The table lists the band gaps of 10 crystals of space group Cc that contain phosphorus, calculated with PBEsol in GPAW. The mean atomic mass column is obtained from composition alone, not from the calculations.

```
crystal  band gap (eV)  mean atomic mass (u)
P2Te2O9           3.65                 35.47
CdSiAsP           1.09                 61.60
AlInAsP           1.21                 61.92
CdGeAsP           0.23                 72.73
Al2AsP            1.33                 39.96
AlGa2P3           1.53                 43.23
ZnP2O6            4.88                 24.81
AlIn2P3           1.36                 58.26
SiGeP2O           1.00                 35.73
Al3AsP2           1.38                 36.30
```

The band gap of ZnP2O6, 4.88 eV, is the maximum of the set. The minimum, 0.23 eV, belongs to CdGeAsP. The data show a general trend of mean atomic mass falling with increasing band gap.

AlIn2P3 deviates from this trend: its band gap (1.36 eV) exceeds that of SiGeP2O (1.00 eV), yet its mean atomic mass (58.26 u) is higher than that of SiGeP2O (35.73 u). For AlIn2P3 and Al3AsP2, band gap agrees closely (1.36 eV against 1.38 eV), but mean atomic mass does not (58.26 u against 36.30 u). Crystals that contain oxygen (3 in total) show a mean band gap of 3.18 eV, compared with 1.16 eV for the others.